This table contains density and mean nearest-neighbour distance of 10 crystals of space group P4/mmm. The values come from MACE-MPA-0 calculations run in MACE. Mean atomic masses are derived from the formulas, not from the calculations.

```
crystal,density (g/cm³),mean nearest-neighbour distance (Å),mean atomic mass (u)
BaSr2Hf3O9,7.617,2.24,66
RbYCr2O6,5.315,2.09,37
SiSnSb2,6.710,3.08,98
Mn2InAu,10.234,2.80,105
MnFeNi5Pt,10.360,2.52,75
Mg4PbAs2P2,3.884,2.62,57
TiRu2Mo,9.888,2.64,86
Nb8N5,8.110,2.18,63
BaSc2SnO6,5.188,2.21,44
BaEuTi2O6,6.300,2.14,48
```

The mean nearest-neighbour distance ranges from 2.09 Å for RbYCr2O6 to 3.08 Å for SiSnSb2. Crystals with a higher mean atomic mass tend to have a larger mean nearest-neighbour distance as well. Compared with Mg4PbAs2P2, BaSr2Hf3O9 has a higher mean atomic mass (66 u against 57 u) but a smaller mean nearest-neighbour distance (2.24 Å against 2.62 Å), contrary to the tendency.